Table of work function, band gap and surface energy for films that contain barium

This table gives work function, band gap and surface energy for 11 films that contain barium, all values calculated with PBEsol in VASP 6.6.1.

```
crystal,crystal structure,film,work function (eV),band gap (eV),surface energy (J/m²)
Ba2N(11-20),R-3m,7.9 Å,2.0,0.0,0.23
BaAgF6(11-20),R-3m,3.8 Å,7.4,0.0,0.17
BaFe2Se3(001),Pnma,8.9 Å,3.9,0.0,0.55
BaNi2As2(100),I4/mmm,8.2 Å,3.7,0.0,0.79
BaLi4N2(110),I4_1/amd,5.4 Å,2.1,0.0,0.99
Ba2SrPt3Sb3(10-10),R32,6.8 Å,3.2,0.0,0.77
BaPtSb(11-20),P-6m2,6.8 Å,3.4,0.0,0.86
BaIn4(100),I4/mmm,9.9 Å,3.8,0.0,0.58
BaCo2As2(101),I4/mmm,11.0 Å,4.1,0.0,1.08
BaCr2As2(101),I4/mmm,3.8 Å,3.9,0.0,1.09
BaGa4Sn(11-20),P3m1,4.8 Å,3.7,0.0,0.54
```

BaAgF6(11-20) has the lowest surface energy (0.17 J/m²), and BaCr2As2(101) the highest (1.09 J/m²). Surface energy and work function are not clearly related in these crystals. The 3 crystals that contain arsenic have a mean surface energy of 0.99 J/m², the others one of 0.59 J/m².